We have now calculated the mean nearest-neighbour distance and surface energy for 10 films that contain bismuth, using PET-OMat-S+D3(BJ) in UPET, and the results are collected in the table.

| crystal | crystal structure | film | mean nearest-neighbour distance (Å) | surface energy (J/m²) |
|---|---|---|---|---|
| CdSiBi2(110) | I-42d | 4.6 Å | 2.68 | 0.421 |
| AgBiS2(11-20) | R-3m | 6.2 Å | 2.46 | 0.523 |
| BiVO4(100) | I4_1/amd | 11.0 Å | 1.84 | 0.528 |
| GaInBiAs(11-20) | R3m | 8.9 Å | 2.59 | 0.548 |
| In3BiS6(010) | P2_1/m | 7.7 Å | 2.50 | 0.573 |
| BaNaBi(10-10) | P-62m | 14.8 Å | 3.35 | 0.612 |
| BaLiBi(10-10) | P-62m | 14.5 Å | 3.23 | 0.649 |
| CaMg2Bi2(0001) | P-3m1 | 15.2 Å | 2.94 | 0.703 |
| Li2ScBiS4(010) | C2/m | 5.7 Å | 2.48 | 1.079 |
| GaBiO3(001) | Pcca | 9.9 Å | 1.91 | 1.419 |

Across these crystals, the mean nearest-neighbour distance does not follow the surface energy in any obvious direction. AgBiS2(11-20) and BiVO4(100) have almost the same surface energy (0.523 J/m² and 0.528 J/m²), but their mean nearest-neighbour distance differs clearly, 2.46 Å against 1.84 Å. At the top end of the mean nearest-neighbour distance column is BaNaBi(10-10) (3.35 Å), and at the bottom end is BiVO4(100) (1.84 Å).